### Surface energy and work function for a set of films with (110) faces that contain silicon

The surface energy and work function of 9 films with (110) faces that contain silicon were calculated with PBE in VASP, and the results are collected in the following table.

| crystal | crystal structure | film | surface energy (J/m²) | work function (eV) |
|---|---|---|---|---|
| CoSi2(110) | fluorite | 3.8 Å | 1.577 | 4.7 |
| CoNiSi4(110) | I4_1/amd | 5.7 Å | 1.589 | 4.9 |
| Ti2ZnSi(110) | Pmmm | 4.5 Å | 1.555 | 4.5 |
| TiPtSi(110) | half-Heusler | 6.3 Å | 2.066 | 4.1 |
| NiPtSiGe(110) | P4mm | 7.1 Å | 0.712 | 4.7 |
| HfSi2(110) | Cmcm | 7.1 Å | 1.882 | 3.2 |
| TiVSi4(110) | F222 | 6.1 Å | 2.341 | 4.2 |
| WMoSi2Ge2(110) | P4mm | 9.3 Å | 1.909 | 4.3 |
| CdCo2Si(110) | P4/mmm | 3.9 Å | 1.634 | 4.5 |

The work function ranges from 3.2 eV for HfSi2(110) to 4.9 eV for CoNiSi4(110). A higher surface energy is, for most entries, accompanied by a smaller work function. The trend does not hold for CoNiSi4(110) and Ti2ZnSi(110). Although the surface energy of CoNiSi4(110), 1.589 J/m², is higher than that of Ti2ZnSi(110), 1.555 J/m², the work function of CoNiSi4(110) (4.9 eV) is larger than that of Ti2ZnSi(110) (4.5 eV). The 3 crystals that contain cobalt have a mean work function of 4.7 eV, compared with 4.2 eV for the others.